Listed below are 8 crystals of space group P-42m with their band gaps. These are calculated values, obtained with PBE in GPAW. For the structures themselves, I relied on an earlier relaxation with PBEsol. The mean atomic mass in the table is not a result of the calculations. It follows directly from the formula.

```
crystal     mean atomic mass (u)  band gap (eV)
Li2AuAsS4                   51.8            0.3
Li2AuAsO4                   43.7            0.3
HfTi3O8                     37.5            2.5
HfGe3O8                     43.7            1.8
Zn2CdAs2                    78.6            0.0
Li2AuAsTe4                  99.5            0.0
Li2AuAsSe4                  75.2            0.0
YAlGa2N4                    38.9            1.6
```

The 5 crystals that contain arsenic have a mean band gap of 0.1 eV, the others one of 2.0 eV. Crystals with a higher mean atomic mass tend, on the whole, to have a smaller band gap. This does not hold for HfGe3O8 and YAlGa2N4. The mean atomic mass of HfGe3O8 is higher, at 43.7 u against 38.9 u, but its band gap is larger, at 1.8 eV against 1.6 eV.